### Crystals that contain tungsten: densities of states near the Fermi level

The table gives densities of states near the Fermi level for 11 crystals that contain tungsten, calculated with rSCAN in GPAW. Before these calculations, all structures had been relaxed with r2SCAN. Mean atomic masses come from the formulas, not from the calculations.

```
crystal	mean atomic mass (u)	DOS within 0.2 eV of the Fermi level (states/eV per atom)
WMoSi4 (Cmmm)	65.4	0.070
WMoSi3Ge (Cm)	72.8	0.077
TaNbWMoN4 (Pmm2)	76.2	0.385
TiNbW2Si4 (Pmm2)	77.6	0.457
NbWSiC (R3m)	79.2	0.747
ZrWSi2Ge2 (C2)	79.4	0.204
TaWSi2Ge2 (C2)	94.4	0.356
WSiGe (Fdd2)	94.9	0.376
W3Mo5 (Cmm2)	128.9	0.549
TaNb3W4 (Cmmm)	149.4	0.674
Ta5W3 (Cmm2)	182.0	0.845
```

As a rule, though not in every case, the crystals with a higher density of states near the Fermi level also have a higher mean atomic mass. TaNbWMoN4 and ZrWSi2Ge2 go against this tendency. The density of states near the Fermi level of TaNbWMoN4 is 0.385 states/eV per atom and that of ZrWSi2Ge2 is 0.204 states/eV per atom, but the mean atomic mass of TaNbWMoN4, 76.2 u, is lower than that of ZrWSi2Ge2, 79.4 u.

The highest density of states near the Fermi level is that of Ta5W3, at 0.845 states/eV per atom, and the lowest is that of WMoSi4, at 0.070 states/eV per atom. Averaged over the 7 crystals that contain silicon, the density of states near the Fermi level is 0.327 states/eV per atom, against 0.613 states/eV per atom for the rest.